**Computed band gap and electron affinity for films that contain arsenic**

I calculated the band gap and electron affinity of 7 films that contain arsenic with r2SCAN in VASP 6.6.1, and the table below lists the results.

```
crystal,crystal structure,film,band gap (eV),electron affinity (eV)
Ga2In3Sb2As3(11-20),R3m,4.3 Å,1.60,3.643
Ga3In2SbAs4(100),I-4m2,4.2 Å,0.86,3.861
B5Sb2AsP2(11-20),R3m,3.4 Å,1.56,4.055
AlInAs2(11-20),P3m1,6.2 Å,1.19,4.344
BiAsSe(110),Pnma,3.5 Å,0.55,4.644
B3AsP2(11-20),P3m1,8.1 Å,0.78,4.944
PdAs2O6(11-20),P-31m,9.8 Å,0.44,6.367
```

On the whole the electron affinity falls as the band gap rises, with some exceptions. Compare B5Sb2AsP2(11-20) and Ga3In2SbAs4(100). The band gap of B5Sb2AsP2(11-20) is larger (1.56 eV against 0.86 eV), and still its electron affinity is larger (4.055 eV against 3.861 eV).

I split the table: the 3 crystals that contain antimony average 1.34 eV in band gap, the remaining ones 0.74 eV. Of all rows, Ga2In3Sb2As3(11-20) shows the largest band gap, at 1.60 eV. The smallest band gap belongs to PdAs2O6(11-20), at 0.44 eV.